The table holds calculated formation energy, lattice parameter c and mean nearest-neighbour distance of 9 crystals of space group P2/m that contain silver. Method: PBEsol. Program: GPAW 26.7.0.

\begin{tabular}{lrrr}
\hline
crystal & formation energy (eV/atom) & c (Å) & mean nearest-neighbour distance (Å) \\
\hline
KSc2AgSe4 & -1.306 & 7.140 & 2.7473 \\
KSc2AgTe4 & -0.939 & 7.529 & 2.9427 \\
ScAg2SbS4 & -0.700 & 6.718 & 2.6466 \\
NiAgAu2Sn4 & -0.187 & 7.361 & 2.6739 \\
NiAgSe2S2 & -0.163 & 5.897 & 2.3171 \\
Ag3RhSn4 & -0.125 & 7.324 & 2.7221 \\
Ag3AuSn4 & -0.069 & 7.401 & 2.8042 \\
Al5Ag & -0.013 & 7.084 & 2.7881 \\
CoCuAg2 & 0.332 & 4.767 & 2.6658 \\
\hline
\end{tabular}

KSc2AgTe4 has the largest lattice parameter c in the table, 7.529 Å. The smallest lattice parameter c belongs to CoCuAg2, with 4.767 Å. Crystals with a larger lattice parameter c mostly have a larger mean nearest-neighbour distance as well. Compare NiAgAu2Sn4 and Al5Ag. For NiAgAu2Sn4, the lattice parameter c is 7.361 Å, for Al5Ag it is 7.084 Å. So the lattice parameter c of NiAgAu2Sn4 is larger. But the mean nearest-neighbour distance of NiAgAu2Sn4, 2.6739 Å, is smaller than that of Al5Ag, 2.7881 Å. 3 crystals contain tin. Their mean lattice parameter c is 7.362 Å. For the others it is 6.522 Å.